Calculated mean nearest-neighbour distances of crystals of three elements

For 21 crystals of three elements, the table gives the mean nearest-neighbour distances, as calculated with LDA in SIESTA. The column of mean atomic mass is derived from the formula alone.

| crystal | mean nearest-neighbour distance (Å) | mean atomic mass (u) |
|---|---|---|
| BaPb2P2 (P-3m1) | 2.8663 | 122.74 |
| Hf2CoPd (Heusler) | 2.7427 | 130.58 |
| BaSrO2 (P4/mmm) | 2.6348 | 64.24 |
| Ga4Te3S3 (Immm) | 2.6256 | 75.79 |
| Ga2CdSe4 (spinel) | 2.5909 | 81.11 |
| W4Te3Se5 (P3m1) | 2.5841 | 126.08 |
| LiInSe2 (Pna2_1) | 2.5088 | 69.93 |
| Cd3Os4Si3 (C2/m) | 2.5087 | 118.24 |
| GeSeS (P3m1) | 2.4861 | 61.22 |
| Al4Sb3N (P-4m2) | 2.4030 | 60.90 |
| SiGe2P4 (P2_1/m) | 2.2984 | 42.46 |
| Si6Ge5C (P31m) | 2.1760 | 45.31 |
| TaSO (Cmmm) | 2.1537 | 76.34 |
| NaAgO (P4/mmm) | 2.1258 | 48.95 |
| HfW2N (Cmmm) | 2.1238 | 140.04 |
| MnSnO3 (R-3) | 2.0620 | 44.33 |
| Zr3TiO8 (Amm2) | 2.0086 | 37.46 |
| MgCuO2 (P-6m2) | 1.9908 | 29.96 |
| MgGeO3 (Pnma) | 1.9242 | 28.99 |
| Si3Ge3N8 (Imm2) | 1.8517 | 29.59 |
| SrCN2 (R-3m) | 1.5801 | 31.91 |

Of all entries, BaPb2P2 has the largest mean nearest-neighbour distance and SrCN2 the smallest: 2.8663 Å and 1.5801 Å. In most cases, the crystal with the larger mean nearest-neighbour distance also has the higher mean atomic mass. An exception: the mean nearest-neighbour distance of BaSrO2 is larger than that of HfW2N (2.6348 Å against 2.1238 Å), but its mean atomic mass is lower (64.24 u against 140.04 u). The mean nearest-neighbour distance of Ga2CdSe4, 2.5909 Å, is close to that of W4Te3Se5, 2.5841 Å. Their mean atomic masses, 81.11 u and 126.08 u, are not.